# Crystals that contain germanium, calculated band gaps

The following band gaps of 8 crystals that contain germanium come from calculations I ran in VASP 6.6.1 with SCAN. I took the structures from an earlier relaxation at the PBE level. The mean atomic mass column comes from the formula alone, not from the calculations.

| crystal | structure | band gap (eV) | mean atomic mass (u) |
|---|---|---|---|
| Mg10GeBi | C2 | 0.00 | 43.7 |
| Hf4Si3Ge | P2/m | 0.00 | 108.9 |
| GePbCl4 | R-3m | 3.25 | 70.3 |
| Si2Ge3 | R3m | 0.61 | 54.8 |
| CdRh2Ge3 | Fmm2 | 0.00 | 89.4 |
| Si4GeC5 | P3m1 | 1.91 | 24.5 |
| SiGe2 | P-3m1 | 0.38 | 57.8 |
| ZnGeN2 | P-6m2 | 0.00 | 41.5 |

There is no evident tendency linking mean atomic mass and band gap among these entries.